For each of 15 crystals that contain calcium, the table gives density and maximum atomic spin moment. The values come from calculations with PBE, carried out in VASP 6.6.1.

```
crystal      structure  density (g/cm³)  max. spin moment of an atom (μB)
CaCo2As2        I4/mmm            6.172                               0.7
CaLa2MoO6          R-3            5.872                               1.5
Ca2ZrFeO6        Fm-3m            4.468                               1.7
SrCaIrO4          I4mm            6.661                               0.4
CaMn2As2         P-3m1            4.773                               3.6
SrCaIr2O6         Amm2            8.309                               0.1
CaCu3Os4O12       Im-3            9.177                               0.5
CaRu2SnO6          R32            6.416                               0.9
SrCaRu2O6         Imm2            5.840                               1.4
SrCaMn2O6       P4/mmm            5.021                               2.6
Ca3Ru2O7        I4/mmm            4.785                               1.4
CaZrRu2O6          R32            6.298                               0.7
SrCaNbFeO6       F-43m            5.101                               2.4
CaFeO2          P4/mmm            4.432                               2.9
CaTiRuPbO6         I-4            6.757                               1.4
```

- The largest maximum atomic spin moment in the table belongs to CaMn2As2 (3.6 μB), the smallest maximum atomic spin moment to SrCaIr2O6 (0.1 μB).
- Where the density is higher, the maximum atomic spin moment is mostly smaller.
- An exception is CaTiRuPbO6: its density is higher than that of CaCo2As2 (6.757 g/cm³ against 6.172 g/cm³), but its maximum atomic spin moment is larger (1.4 μB against 0.7 μB).
- Likewise, CaLa2MoO6 has a higher density than Ca3Ru2O7 (5.872 g/cm³ and 4.785 g/cm³), but a larger maximum atomic spin moment (1.5 μB and 1.4 μB).
- Splitting the table into the 3 crystals that contain iron and the rest gives a mean maximum atomic spin moment of 2.3 μB for the first group and 1.3 μB for the second.
- Although CaMn2As2 and Ca3Ru2O7 are close in density, at 4.773 g/cm³ and 4.785 g/cm³, they differ clearly in maximum atomic spin moment, at 3.6 μB and 1.4 μB.

Calculations of this kind do not show whether all of these crystals can be made. Some exist only on paper.